Crystals that contain titanium compared by Young's modulus, minimum optical phonon frequency and volume per atom

For 14 crystals that contain titanium, the Young's modulus, minimum optical phonon frequency and volume per atom were calculated with LDA in the unnamed plane-wave code. The results are listed in the table below.

| crystal | structure | Young's modulus (GPa) | min. optical phonon at Γ (cm⁻¹) | volume per atom (Å³) |
|---|---|---|---|---|
| TiSnS4 | I-4 | 31.8 | 74 | 23.6 |
| Ti2Pt2SiGe | P-4m2 | 188.9 | 115 | 16.6 |
| TiTaAl2 | C2/m | 189.1 | 98 | 15.6 |
| Sr2TiBiO6 | P4/mmm | 202.5 | -309 | 13.4 |
| Ti2CoCu | P2_1/m | 149.8 | 106 | 13.0 |
| BaSrTiSnO6 | Pmm2 | 245.9 | 71 | 12.6 |
| HfTi2Pb3O9 | Cm | 118.1 | 34 | 12.6 |
| Ca2TiRuO6 | P4/mmm | 248.0 | -201 | 11.0 |
| TiInN2 | P4/mmm | 291.4 | 71 | 10.8 |
| TiWO4 | Cmmm | 302.4 | 139 | 10.5 |
| Sc3TiN4 | Pm-3m | 463.6 | 248 | 10.3 |
| TiNbN2 | C2/m | 457.4 | 67 | 9.7 |
| Ti6C5N | C2/m | 516.5 | 261 | 9.6 |
| Ti2NbN3 | C2/m | 486.8 | 109 | 9.5 |

As a rule, a larger volume per atom goes with a lower Young's modulus, though not in every case. Compare TiTaAl2 (volume per atom 15.6 Å³, Young's modulus 189.1 GPa) with HfTi2Pb3O9 (volume per atom 12.6 Å³, Young's modulus 118.1 GPa). The volume per atom is larger for TiTaAl2, but the Young's modulus is higher, contrary to the tendency. Averaged over the 5 crystals that contain nitrogen, the Young's modulus is 443.1 GPa, compared with 186.3 GPa for the rest. Volumes calculated with LDA are usually slightly smaller than measured ones. The densities are correspondingly slightly too high. By convention, the table reports imaginary phonon frequencies as negative numbers. Any such value means that this form of the structure is not stable.